Below are 10 crystals that contain iron with their density, formation energy and volume per atom, calculated with SevenNet-l3i5 using SevenNet 0.13.0. Unlike the other columns, the mean atomic mass needs no calculation. The formula gives it.

```
crystal     structure  mean atomic mass (u)  density (g/cm³)  formation energy (eV/atom)  volume per atom (Å³)
Fe2SiP         Pmc2_1                    43              6.2                     -0.5514                 11.49
BaFe2As2       I4/mmm                    80              6.6                     -0.5921                 20.07
FeNiB2         Pmc2_1                    34              7.0                     -0.3114                  8.11
AlFeCo2       Heusler                    50              7.2                     -0.4108                 11.60
AlGaFe2Co4     P4/nmm                    56              7.9                     -0.3423                 11.69
FeNi             P2/m                    57              8.4                     -0.0730                 11.35
MnFeNi6        P4/mmm                    58              8.7                     -0.0935                 11.08
Fe2WB3           C2/m                    55             10.2                     -0.3529                  8.93
CdFeNiPb         P4mm                   109             10.4                      0.3471                 17.37
FeRu             C2/m                    78             10.6                      0.0371                 12.26
```

There is a clear tendency here. Where the formation energy is higher, the density is usually higher too. The tendency does not hold for FeNiB2 and Fe2WB3. With -0.3114 eV/atom, FeNiB2 has a higher formation energy than Fe2WB3 (-0.3529 eV/atom), while its density, 7.0 g/cm³, is lower than that of Fe2WB3 (10.2 g/cm³). The mean formation energy is -0.0327 eV/atom among the 4 crystals that contain nickel and -0.3687 eV/atom among the others. The highest formation energy belongs to CdFeNiPb (0.3471 eV/atom), the lowest formation energy to BaFe2As2 (-0.5921 eV/atom).